This entry covers 12 crystals of space group Amm2. Their band gap and effective hole mass come from PBE calculations run in GPAW.

| crystal | band gap (eV) | hole mass (mₑ) |
|---|---|---|
| Ga4Au4TeSe6S | 0.63 | 0.7 |
| Zr3HfS8 | 0.86 | 0.4 |
| Al2GaIn5P8 | 1.07 | 0.2 |
| MgCd3S4 | 1.46 | 0.4 |
| Cd2SeSO8 | 2.14 | 1.7 |
| AlGa2BN4 | 2.29 | 0.4 |
| Hf2SnPbO6 | 2.33 | 0.6 |
| ZrGeO3 | 2.51 | 0.9 |
| LaNbPb2O6 | 2.73 | 1.0 |
| CaHf2SnO6 | 3.30 | 1.7 |
| NaLaHf2O6 | 3.73 | 1.5 |
| Y4ZrHfO10 | 4.35 | 1.7 |

On average, the effective hole mass comes to 1.3 mₑ for the 7 crystals that contain oxygen and to 0.4 mₑ for the remaining ones. The effective hole mass mostly rises along with the band gap. It does not hold for MgCd3S4 and Ga4Au4TeSe6S. Here the crystal with the larger band gap, MgCd3S4 (1.46 eV against 0.63 eV), is also the one whose effective hole mass is smaller (0.4 mₑ against 0.7 mₑ). The same break in the trend shows up for ZrGeO3 and Cd2SeSO8. Although ZrGeO3 has the larger band gap of the two (2.51 eV versus 2.14 eV), its effective hole mass (0.9 mₑ) is smaller than that of Cd2SeSO8 (1.7 mₑ). Measured band gaps are usually larger than those calculated with PBE.